For 16 elemental crystals, the volume per atom and density given here were calculated with revPBE+D4, using VASP.

```
crystal  structure  volume per atom (Å³)  density (g/cm³)
C         P6_3/mmc                   5.6             3.57
Fe            Fmmm                  11.1             8.38
Si        I4_1/amd                  14.4             3.23
Pd             hcp                  14.9            11.83
Al            C2/m                  15.6             2.87
P             Cmce                  15.8             3.25
Ti             hcp                  17.3             4.60
Ga            C2/c                  17.5             6.62
Ge            Cmcm                  18.2             6.62
Ge            Cmmm                  18.3             6.58
Si         diamond                  19.6             2.38
Sb          I4/mmm                  25.9             7.82
Sn          I4/mmm                  26.4             7.47
Sb           Pm-3m                  28.5             7.10
Gd             hcp                  33.1             7.89
I             Fmmm                  36.2             5.82
```

Comparing the density with the volume per atom across the table reveals no evident trend. Density is obtained by dividing the mean atomic mass by the volume per atom. For masses in u and volumes in Å³, the quotient times 1.6605 yields g/cm³. Of all entries, the density is highest for Pd and lowest for Si (diamond), the values being 11.83 g/cm³ and 2.38 g/cm³ respectively.